Calculations with UPET 0.3.1 at the PET-OMat-S level furnish the elastic constant C33 and elastic constant C44 of the 14 crystals of space group I4/mmm collected in the following table.

| crystal | C33 (GPa) | C44 (GPa) |
|---|---|---|
| TaGa3 | 233.0 | 66.82 |
| Fe3Pd2 | 185.2 | 14.37 |
| MnPd4 | 138.1 | 77.68 |
| Li2YB2C | 177.0 | 26.07 |
| Pb5Te4S | 95.0 | 10.85 |
| Hf2Nb2VN5 | 535.6 | 86.32 |
| Cu4Ag3 | 119.9 | 53.03 |
| MnPt4 | 215.2 | 79.98 |
| MnNi4 | 225.5 | 132.73 |
| Ni2Mo3Si10 | 310.0 | 114.15 |
| ThGa2Ru2 | 213.1 | 12.98 |
| Hg5Te4S | 62.3 | 12.19 |
| SrLaBi | 69.4 | 21.21 |
| Zr2HfCN2 | 480.8 | 129.02 |

No crystal in the table exceeds Hf2Nb2VN5 in elastic constant C33 (535.6 GPa), and none falls below Hg5Te4S (62.3 GPa). On the whole, crystals with a higher elastic constant C33 also have a higher elastic constant C44, though the tendency is not without exceptions. Compare ThGa2Ru2 with Cu4Ag3. With 213.1 GPa against 119.9 GPa, ThGa2Ru2 has a higher elastic constant C33, yet its elastic constant C44 of 12.98 GPa is lower than the 53.03 GPa of Cu4Ag3. With elastic constants C33 of 215.2 GPa and 213.1 GPa, MnPt4 and ThGa2Ru2 are hardly distinguishable in this respect, yet the elastic constant C44 is 79.98 GPa for the one and 12.98 GPa for the other. No monotonic trend in elastic constant C33 is seen in the series MnNi4 225.5 GPa, MnPd4 138.1 GPa, MnPt4 215.2 GPa, although only one element changes, moving down its group.